For 14 crystals of space group Amm2 that contain oxygen, the volume per atom and band gap were calculated with WC in SIESTA 5.4.2 and are given below.

| crystal | volume per atom (Å³) | band gap (eV) |
|---|---|---|
| Hf3NbO8 | 10.80 | 0.000 |
| TiSnPb2O6 | 13.28 | 2.025 |
| NbWO5 | 13.56 | 0.000 |
| KLaHf2O6 | 13.68 | 3.385 |
| HfPbO3 | 14.11 | 2.522 |
| BaCaCu2O4 | 14.45 | 0.000 |
| BaZr2SnO6 | 14.60 | 3.123 |
| NbV3O10 | 14.64 | 1.429 |
| TaNbV2O10 | 15.41 | 1.421 |
| Ta3VO10 | 16.21 | 1.931 |
| KMg2Zn2AsO3 | 16.87 | 0.653 |
| Ta3NbO10 | 17.16 | 2.632 |
| HfTi3S7O | 18.76 | 0.000 |
| Ba2BiSbCl2O4 | 21.11 | 2.949 |

In this set, knowing the volume per atom gives no useful indication of the band gap. The volume per atom ranges from 10.80 Å³ for Hf3NbO8 to 21.11 Å³ for Ba2BiSbCl2O4. BaCaCu2O4 and NbV3O10 have nearly the same volume per atom (14.45 Å³ and 14.64 Å³) but clearly different band gaps (0.000 eV and 1.429 eV).